Calculated volume per atom and minimum optical phonon frequency of crystals of space group P-62m

Calculations with MACE-MPA-0 in MACE provided the volume per atom and minimum optical phonon frequency of 8 crystals of space group P-62m, which are summarized in the table below. The mean atomic mass listed in the table is not a calculated result. It follows directly from the chemical formula.

```
crystal     mean atomic mass (u)  volume per atom (Å³)  min. optical phonon at Γ (cm⁻¹)
Ir6Si2Ge                  142.46                14.359                              -40
Al2Ir                      82.06                14.636                               68
MnAgP                      64.59                16.441                              -74
Hf3P2S3                    86.70                18.954                               75
Hf3As2S3                   97.69                20.132                               74
Hf3Sb2S3                  109.40                22.460                               77
Hf3Bi2S3                  131.20                23.823                               67
La10Si3Ge3                105.70                29.331                              -54
```

The mean atomic mass does not follow the minimum optical phonon frequency in any evident way for this set of crystals. In the table of phonon frequencies, a negative value stands for an imaginary frequency. Where one appears, the structure is not stable in this form.